# Calculated band gaps of crystals that contain oxygen

This table holds band gaps for 12 crystals that contain oxygen. The calculations used B3LYP as implemented in the unnamed code. Before the calculations, the structures were relaxed with PBE. Unlike the other columns, the mean atomic mass follows directly from the formula.

\begin{tabular}{lrrr}
\hline
crystal & structure & mean atomic mass (u) & band gap (eV) \\
\hline
YInSiGeO7 & P1 & 37.86 & 5.11 \\
TaAlN2O & Cc & 50.39 & 4.62 \\
GdScO3 & P-3m1 & 50.04 & 5.47 \\
ScInO3 & P-3m1 & 41.55 & 2.19 \\
SiO2 & P4\_2/mnm & 20.03 & 7.46 \\
BaSrTi2O6 & I4mm & 41.67 & 3.61 \\
MnCO3 & R-3c & 22.99 & 5.43 \\
BaSrHfTiO6 & F-43m & 54.73 & 4.29 \\
Na2O & antifluorite & 20.66 & 3.71 \\
CoCO3 & R-3c & 23.79 & 4.38 \\
BaSrHf2O6 & Fm-3m & 67.79 & 5.60 \\
Ba2NaTa3O10 & P4/mmm & 62.53 & 3.87 \\
\hline
\end{tabular}

SiO2 has the largest band gap, at 7.46 eV. ScInO3 has the smallest band gap, at 2.19 eV. In this set, the mean atomic mass does not follow the band gap in any clear way. GdScO3 and MnCO3 match closely in band gap, at 5.47 eV and 5.43 eV. In mean atomic mass they differ clearly, at 50.04 u and 22.99 u.